Crystals that contain lanthanum: longitudinal speed of sound, transverse speed of sound and heat capacity at 300 K

The longitudinal speed of sound, transverse speed of sound and heat capacity at 300 K given here for 13 crystals that contain lanthanum are calculated values, obtained with PBEsol in Quantum ESPRESSO 7.5.

\begin{tabular}{lrrr}
\hline
crystal & longitudinal speed of sound (km/s) & transverse speed of sound (km/s) & isobaric heat capacity at 300 K (J/(K·mol of atoms)) \\
\hline
LaB6 (Pm-3m) & 8.6 & 5.28 & 13.82 \\
LaRu3B2 (P6/mmm) & 6.2 & 3.29 & 22.05 \\
LaAlSi (I4\_1md) & 5.8 & 3.50 & 22.71 \\
La4AsP3 (Pm-3m) & 5.0 & 2.86 & 23.96 \\
LaScAs2 (P4/mmm) & 4.9 & 2.84 & 24.60 \\
La4P3Te (Pm-3m) & 4.8 & 2.75 & 24.32 \\
La2SeS (P4/mmm) & 4.7 & 2.51 & 24.51 \\
La4PSe3 (Pm-3m) & 4.6 & 2.55 & 24.65 \\
LaH2 (fluorite) & 4.6 & 2.49 & 12.76 \\
LaAs (rock salt) & 4.5 & 2.61 & 24.46 \\
La2PTe (P4/mmm) & 4.5 & 2.50 & 24.71 \\
RbLaSe2 (R-3m) & 3.6 & 2.03 & 24.85 \\
CaLa (P4/mmm) & 3.2 & 1.72 & 25.71 \\
\hline
\end{tabular}

Among the crystals listed, CaLa has the highest heat capacity at 300 K, at 25.71 J/(K·mol of atoms), and LaH2 the lowest, at 12.76 J/(K·mol of atoms). A higher heat capacity at 300 K is in general accompanied by a lower longitudinal speed of sound. One departure is seen for La4AsP3, whose heat capacity at 300 K of 23.96 J/(K·mol of atoms) is higher than the 12.76 J/(K·mol of atoms) of LaH2, while its longitudinal speed of sound of 5.0 km/s is higher than the 4.6 km/s of LaH2.